The following table gives bulk modulus and Debye temperature for 10 crystals that contain silicon. The values were obtained with PBEsol, as implemented in GPAW 26.7.0. The column with the mean atomic mass follows from the formula alone.

| crystal | bulk modulus (GPa) | mean atomic mass (u) | elastic Debye temperature (K) |
|---|---|---|---|
| Lu2Si2O7 (Fd-3m) | 245 | 47 | 659.7 |
| MoSiGe (I4mm) | 198 | 66 | 631.7 |
| TaSi2 (I4/mmm) | 193 | 79 | 544.1 |
| SiGeO4 (F-43m) | 135 | 27 | 508.9 |
| Si7Sn (P-4m2) | 84 | 39 | 494.8 |
| ZrSiC2 (P3m1) | 165 | 36 | 487.1 |
| SiGe (Cm) | 82 | 50 | 448.4 |
| Mg4SiSn (P4/mmm) | 50 | 41 | 394.9 |
| SiGe11 (Cm) | 71 | 69 | 365.1 |
| CdSiSb2 (I-42d) | 50 | 96 | 230.1 |

Among these crystals, the Debye temperature is highest for Lu2Si2O7, at 659.7 K, and lowest for CdSiSb2, at 230.1 K. As a tendency, the bulk modulus is higher for the crystals with a higher Debye temperature. SiGeO4 and ZrSiC2 run against this tendency. The Debye temperature is 508.9 K for SiGeO4 and 487.1 K for ZrSiC2, but the bulk modulus of SiGeO4, 135 GPa, is lower than that of ZrSiC2, 165 GPa. For Si7Sn and ZrSiC2, the Debye temperature is 494.8 K and 487.1 K, nearly the same, whereas the bulk modulus is 84 GPa and 165 GPa.